For this comparison I took 17 crystals that contain niobium and calculated their mean nearest-neighbour distance and density with RPBE, using VASP. The mean atomic mass is not a result of the calculations. I read it off the formula.

\begin{tabular}{lrrrr}
\hline
crystal & structure & mean nearest-neighbour distance (Å) & density (g/cm³) & mean atomic mass (u) \\
\hline
TaNb & Cmmm & 2.89 & 12.3 & 137 \\
NbMo & Cmmm & 2.79 & 9.2 & 94 \\
TaNbP2 & P-6 & 2.46 & 7.5 & 84 \\
TaNbN2 & Pmma & 2.23 & 11.4 & 75 \\
HfNbC2 & P4/mmm & 2.28 & 10.2 & 74 \\
Cs2TaNbS6 & Fm-3m & 2.70 & 4.9 & 73 \\
Ta3NbV2N6 & P3 & 2.05 & 10.2 & 68 \\
NbBiN2Cl2 & Cmmm & 2.28 & 5.6 & 67 \\
NbP & I4\_1md & 2.56 & 6.3 & 62 \\
NbMoN2 & P-6m2 & 2.20 & 8.4 & 54 \\
NbN & wurtzite & 1.99 & 6.6 & 53 \\
NbC & Cmcm & 2.19 & 6.9 & 52 \\
HfNbB4 & Immm & 2.04 & 8.9 & 52 \\
NbAl2 & P6\_222 & 2.75 & 4.7 & 49 \\
TiNbAl4Ni2 & Pmm2 & 2.59 & 5.1 & 46 \\
Nb2Si2CN & P4mm & 2.08 & 6.3 & 45 \\
KNbO3 & cubic perovskite & 2.20 & 4.5 & 36 \\
\hline
\end{tabular}

I see a general tendency for the density to be higher when the mean atomic mass is higher. It is a tendency, not a law. The rule does not hold for Cs2TaNbS6 compared with HfNbB4. Its mean atomic mass is higher (73 u versus 52 u), but its density is lower (4.9 g/cm³ versus 8.9 g/cm³). It may seem surprising that Cs2TaNbS6, with its heavier atoms, is the less dense of the two. The explanation is the space each atom occupies, 24.898 Å³ for Cs2TaNbS6 against 9.784 Å³ for HfNbB4. Because density is mean atomic mass over volume per atom, the larger volume outweighs the heavier mass. The 5 crystals that contain tantalum average 9.3 g/cm³ in density. The remaining ones average 6.9 g/cm³. If I sort the table by density, TaNb comes out on top at 12.3 g/cm³ and KNbO3 at the bottom at 4.5 g/cm³. Keep in mind that calculations of this sort leave open whether all of these crystals can be made, and some exist only on paper.